### Computed density, band gap and volume per atom of crystals that contain selenium

For 6 crystals that contain selenium, the density, band gap and volume per atom were calculated with PBEsol, using VASP 6.6.1, and are given in the following table.

| crystal | density (g/cm³) | band gap (eV) | volume per atom (Å³) |
|---|---|---|---|
| ZnPbSe2 (R3m) | 6.1 | 0.514 | 29.178 |
| ZrTiSe4 (Cmmm) | 5.3 | 0.000 | 23.895 |
| Sc4MnZnSe8 (F-43m) | 4.7 | 0.000 | 23.395 |
| PdPtSe2S2 (P-1) | 6.9 | 0.394 | 20.978 |
| Ni3PtTe3Se (P3m1) | 9.7 | 0.000 | 17.898 |
| La4TeSeO4 (P2/m) | 6.5 | 1.617 | 21.000 |

The density and the volume per atom tend to move in opposite directions across the table. Of ZnPbSe2 and Sc4MnZnSe8, it is ZnPbSe2 that has the higher density (6.1 g/cm³, against 4.7 g/cm³ for Sc4MnZnSe8). Its volume per atom, however, is larger: 29.178 Å³ against 23.395 Å³. The atoms of ZnPbSe2 are on average heavier than those of Sc4MnZnSe8, at 107.6 u against 66.6 u. This is the reason why ZnPbSe2 is denser despite its larger volume per atom.